Calculated work function, surface energy and density of states near the Fermi level of films that contain silver

Here are 11 films that contain silver, each with its work function, surface energy and density of states near the Fermi level as calculated with PBEsol in VASP 6.6.1.

| crystal | crystal structure | film | work function (eV) | surface energy (J/m²) | DOS within 0.2 eV of the Fermi level (states/eV per atom) |
|---|---|---|---|---|---|
| TaAgW3(010) | Cm | 6.8 Å | 4.864 | 2.77 | 0.85 |
| GaCoAgAu(110) | P4mm | 8.2 Å | 4.758 | 1.31 | 0.77 |
| Cu2AgSn(100) | Pmn2_1 | 4.4 Å | 4.633 | 0.93 | 0.39 |
| Al4Ag3(11-20) | R3m | 4.4 Å | 4.492 | 1.11 | 0.37 |
| Al2NiAg(11-20) | R-3m | 4.2 Å | 4.458 | 1.54 | 0.70 |
| TiAl2Ag(110) | P4/mmm | 8.1 Å | 4.337 | 1.52 | 0.68 |
| Ti2ZnAg(110) | P4/mmm | 6.0 Å | 4.150 | 1.77 | 1.33 |
| Li4InAg2Bi(11-20) | R3m | 9.3 Å | 3.919 | 0.70 | 0.36 |
| BaGaAg2(11-20) | R-3m | 6.9 Å | 3.311 | 0.73 | 0.62 |
| SrZn2Ag(110) | P4/mmm | 7.3 Å | 3.130 | 0.48 | 0.57 |
| Ca2AgGe(010) | Amm2 | 7.7 Å | 3.021 | 0.80 | 0.61 |

The range of surface energy runs from 0.48 J/m² for SrZn2Ag(110) up to 2.77 J/m² for TaAgW3(010). Ordering the crystals by rising surface energy puts them roughly in order of rising density of states near the Fermi level too. Al4Ag3(11-20) and BaGaAg2(11-20) run the other way. The surface energy of Al4Ag3(11-20), at 1.11 J/m², is higher than the 0.73 J/m² of BaGaAg2(11-20), yet the density of states near the Fermi level of Al4Ag3(11-20) is lower, at 0.37 states/eV per atom against 0.62 states/eV per atom.